# The change in volume per atom, distance to the site's neighbours and substitution energy of point defects in crystals that contain silver

Here we turn to 9 point defects in crystals that contain silver. Their change in volume per atom, distance to the site's neighbours and substitution energy, as calculated with r2SCAN in the unnamed code, are listed in the table that follows.

```
crystal      crystal structure                      defect  change in volume (%)  mean distance to neighbours (Å)  substitution energy (eV)
AgInTe2                  I-42d  Se-doped, cell of 32 atoms                -1.184                             2.67                    -0.252
ZnAg2GeTe4                 I-4  Si-doped, cell of 32 atoms                -0.527                             2.55                    -0.089
Al2CoAg                 P4/mmm  Zn-doped, cell of 32 atoms                -0.173                             2.51                     0.609
CsAgC2                P4_2/mmc  As-doped, cell of 32 atoms                 0.085                             1.73                     1.608
Al7AgPt5Ru2                 Cm  Ge-doped, cell of 45 atoms                 0.141                             2.84                     0.670
BaMgAgGe2                I-4m2  In-doped, cell of 45 atoms                 1.080                             2.83                     0.314
YMgAg                    P-62m  Sr-doped, cell of 27 atoms                 1.788                             3.37                     0.469
Ga2Ag2TeS3                  C2  Br-doped, cell of 32 atoms                 2.570                             2.79                     1.397
GaInCuAgSe4                I-4  Pb-doped, cell of 32 atoms                 5.235                             2.91                     1.259
```

In the table, Pb-doped GaInCuAgSe4 has the largest change in volume per atom and Se-doped AgInTe2 the smallest, with values of 5.235 % and -1.184 % respectively. We can see a general tendency here: where the change in volume per atom is larger, the distance to the site's neighbours is mostly larger as well. As-doped CsAgC2 is one case that doesn't fit. Its change in volume per atom of 0.085 % is larger than the -1.184 % of Se-doped AgInTe2. Its distance to the site's neighbours of 1.73 Å is smaller than the 2.67 Å of Se-doped AgInTe2. Another case of this kind is Br-doped Ga2Ag2TeS3 set beside Ge-doped Al7AgPt5Ru2: the change in volume per atom of Br-doped Ga2Ag2TeS3 is larger (2.570 % versus 0.141 %), whereas its distance to the site's neighbours is smaller, 2.79 Å against 2.84 Å for Ge-doped Al7AgPt5Ru2.

The defects considered here are neutral, and their energies refer to atoms exchanged with the pure elements.